## Bulk modulus and minimum optical phonon frequency of crystals that contain phosphorus

The values in the table were obtained from PBEsol calculations in Quantum ESPRESSO and cover the bulk modulus and minimum optical phonon frequency of 14 crystals that contain phosphorus. No calculation was needed for the mean atomic mass, which followed from the formula.

| crystal | structure | mean atomic mass (u) | bulk modulus (GPa) | min. optical phonon at Γ (cm⁻¹) |
|---|---|---|---|---|
| Zn2InPN4 | I-4 | 41.57 | 176.9 | 148.67 |
| AlGa2P3 | I-4m2 | 43.23 | 85.7 | 95.27 |
| AgPN2 | I-42d | 41.71 | 199.7 | 95.26 |
| SrZnPF | P4/nmm | 50.74 | 65.8 | 78.11 |
| Ca2PBr | R-3m | 47.76 | 38.1 | 76.96 |
| Al3SbAsP | Imm2 | 51.43 | 69.2 | 69.45 |
| AlPt5P | P4/mmm | 147.62 | 247.7 | 68.60 |
| Al4SbAsP2 | Pmm2 | 45.82 | 73.0 | 67.85 |
| Al3CuP2Se2 | P-4m2 | 45.55 | 80.4 | 59.45 |
| InSiP | R3m | 57.96 | 72.1 | 46.19 |
| GaIn2As2P | P3m1 | 80.03 | 62.3 | 43.63 |
| Ga2In3As2P3 | Imm2 | 72.67 | 67.8 | 42.45 |
| In3SbP2 | I-4m2 | 88.03 | 57.3 | 41.84 |
| Al3In2As3P2 | R3m | 59.73 | 69.8 | 39.24 |

Across the table, the minimum optical phonon frequency was generally lower for crystals whose mean atomic mass was higher. AlPt5P did not follow this tendency. Its mean atomic mass was higher than that of Al3In2As3P2 (147.62 u against 59.73 u), yet its minimum optical phonon frequency was higher, at 68.60 cm⁻¹ against 39.24 cm⁻¹. We compared the 5 crystals that contain arsenic with the rest: their mean minimum optical phonon frequency was 52.52 cm⁻¹, compared with 78.93 cm⁻¹ for the others.